Below are calculated values of the static permittivity and formation energy for 8 crystals that contain fluorine, obtained with PBEsol in the unnamed code.

```
crystal           static relative permittivity  formation energy (eV/atom)
Cs2PtH3F3 (Fmm2)                             6                      −1.343
RbAsF6 (R-3)                                 6                      −2.473
YInF6 (P4/mmm)                               7                      −3.282
La2YH6F3 (R-3m)                             14                      −1.664
Cs3AlF6 (Fm-3m)                             12                      −3.160
Sc2InF9 (Cmmm)                               8                      −3.476
Ba2SrF6 (P-3m1)                              8                      −3.913
RbBF4 (Cmcm)                                 4                      −3.045
```

The formation energy is highest for Cs2PtH3F3 (−1.343 eV/atom) and lowest for Ba2SrF6 (−3.913 eV/atom). Within this table, the formation energy and the static permittivity show no clear relation to each other.